Table of band gap, mean nearest-neighbour distance and density for crystals that contain aluminium

The band gap, mean nearest-neighbour distance and density shown here were obtained from r2SCAN calculations in VASP for 10 crystals that contain aluminium.

| crystal | structure | band gap (eV) | mean nearest-neighbour distance (Å) | density (g/cm³) |
|---|---|---|---|---|
| Al3Ag | P4/mmm | 0.000 | 2.834 | 4.83 |
| AlGa3Sb4 | Amm2 | 0.539 | 2.658 | 5.17 |
| ScAl2BiO6 | R3 | 3.464 | 1.954 | 6.46 |
| SrHfAl2O6 | I-42m | 3.714 | 1.975 | 6.85 |
| Al4CO4 | Cmc2_1 | 4.357 | 1.799 | 2.75 |
| AlMo3 | Pm-3n | 0.000 | 2.548 | 8.62 |
| Al6Sb3As2P | Pmm2 | 0.768 | 2.500 | 3.83 |
| Lu2MgAl | Heusler | 0.000 | 3.102 | 7.25 |
| HfAlNi2 | Heusler | 0.000 | 2.612 | 9.77 |
| Al2PN | Ima2 | 0.000 | 2.032 | 2.75 |

Crystals with a larger mean nearest-neighbour distance tended to have a smaller band gap. AlGa3Sb4 and Al2PN went against this. With 2.658 Å, AlGa3Sb4 had a larger mean nearest-neighbour distance than Al2PN, which had 2.032 Å. Even so, the band gap of AlGa3Sb4, 0.539 eV, was larger than that of Al2PN, 0.000 eV. The 3 crystals that contain oxygen had a mean band gap of 3.845 eV, while the mean for the remaining crystals was 0.187 eV. The calculations did not establish whether all of the crystals can be synthesised, and some of them are known only on paper.